The table below lists the density, band gap and mean nearest-neighbour distance of 8 crystals of three elements, all calculated with LDA in SIESTA 5.4.2.

| crystal | density (g/cm³) | band gap (eV) | mean nearest-neighbour distance (Å) |
|---|---|---|---|
| Mo2SiC (P-6m2) | 7.94 | 0.000 | 2.2706 |
| ScRuP (P-62m) | 6.83 | 0.000 | 2.4957 |
| NbPO4 (Cmmm) | 5.59 | 0.000 | 1.7571 |
| MgGeO3 (Pnma) | 5.25 | 2.949 | 1.9242 |
| ScGa3C3 (P-6m2) | 5.10 | 0.000 | 1.9996 |
| SiGe2C3 (P3m1) | 5.02 | 0.660 | 1.8069 |
| BaSrCl4 (P4/mmm) | 3.58 | 5.216 | 2.9940 |
| BC2N (Pmm2) | 3.51 | 1.736 | 1.5387 |

BaSrCl4 and BC2N have nearly the same density, 3.58 g/cm³ and 3.51 g/cm³, but clearly different values of the band gap, 5.216 eV and 1.736 eV. In general, a higher density goes along with a smaller band gap in this set. This is not without exceptions. MgGeO3, whose density of 5.25 g/cm³ is higher than that of SiGe2C3 (5.02 g/cm³), has a band gap of 2.949 eV, which is larger than the 0.660 eV of SiGe2C3.